Computed maximum zone-centre phonon frequency without LO shift and mean nearest-neighbour distance for a set of crystals of space group P3m1

For 13 crystals of space group P3m1, the table reports maximum zone-centre phonon frequency without LO shift and mean nearest-neighbour distance as obtained from calculations with PET-MAD-S 1.6+D3(BJ). These calculations were carried out in UPET 0.3.1. The mean atomic mass is included for reference. It is obtained from the formula rather than computed.

\begin{tabular}{lrrr}
\hline
crystal & max. phonon at Γ, no LO shift (cm⁻¹) & mean atomic mass (u) & mean nearest-neighbour distance (Å) \\
\hline
SiSnC2 & 902.5 & 43 & 1.9751 \\
Al2InAsP2 & 438.1 & 51 & 2.3946 \\
Zn2PBr & 371.9 & 60 & 2.3507 \\
TiSn4Se2S8 & 368.4 & 62 & 2.5630 \\
GaAlAs2 & 367.7 & 62 & 2.4442 \\
GaIn2SbP2 & 364.4 & 81 & 2.4914 \\
Ga2In2SeS3 & 332.1 & 68 & 2.4640 \\
AlGaInSb3 & 318.7 & 96 & 2.6759 \\
Sn4Se5S3 & 314.3 & 80 & 2.6391 \\
Ga4Te2SeS & 308.5 & 81 & 2.4819 \\
In4Se3S & 273.1 & 91 & 2.6132 \\
GaIn7TeSe7 & 255.0 & 97 & 2.6475 \\
ZnHgAsI & 249.3 & 117 & 2.5943 \\
\hline
\end{tabular}

Of the crystals listed, SiSnC2 has the highest maximum zone-centre phonon frequency without LO shift, at 902.5 cm⁻¹. The lowest maximum zone-centre phonon frequency without LO shift belongs to ZnHgAsI, at 249.3 cm⁻¹. The data show a tendency for the mean atomic mass and the maximum zone-centre phonon frequency without LO shift to move in opposite directions. A crystal with a higher mean atomic mass mostly has a lower maximum zone-centre phonon frequency without LO shift. The trend does not hold for AlGaInSb3 relative to Ga4Te2SeS. The mean atomic mass is higher for AlGaInSb3 (96 u) than for Ga4Te2SeS (81 u). The maximum zone-centre phonon frequency without LO shift of AlGaInSb3 (318.7 cm⁻¹) is nonetheless higher than that of Ga4Te2SeS (308.5 cm⁻¹). Crystals that contain tin number 3 in this table. Their mean maximum zone-centre phonon frequency without LO shift is 528.4 cm⁻¹, compared with 327.9 cm⁻¹ for the others.